Computed density of states near the Fermi level and volume per atom for crystals of space group P6_3/mmc that contain carbon

Below are 7 crystals of space group P6_3/mmc that contain carbon. The columns give their density of states near the Fermi level and volume per atom. These values come from AM05 calculations in VASP. The mean atomic mass is not a calculated result. It follows from the formula.

\begin{tabular}{lrrr}
\hline
crystal & DOS within 0.2 eV of the Fermi level (states/eV per atom) & mean atomic mass (u) & volume per atom (Å³) \\
\hline
Ti2GeC & 0.4 & 45 & 13.00 \\
Nb2AlC & 0.4 & 56 & 14.39 \\
Nb2PC & 0.3 & 57 & 13.40 \\
Nb2CS & 0.4 & 57 & 13.49 \\
Nb2AsC & 0.4 & 68 & 14.11 \\
Nb2SnC & 0.4 & 79 & 15.62 \\
Nb2SbC & 0.6 & 80 & 15.57 \\
\hline
\end{tabular}

The volume per atom ranges from 13.00 Å³ to 15.62 Å³. The low end is Ti2GeC. The high end is Nb2SnC. Crystals with a higher mean atomic mass mostly have a larger volume per atom as well. This is a tendency, not a strict rule. Compare Nb2PC with Nb2AlC. The mean atomic mass is higher for Nb2PC, at 57 u against 56 u. The volume per atom of Nb2PC, 13.40 Å³, is nevertheless smaller than that of Nb2AlC, 14.39 Å³. In the series Nb2PC 13.40 Å³, Nb2AsC 14.11 Å³, Nb2SbC 15.57 Å³, one element moves down its group. The volume per atom increases every time.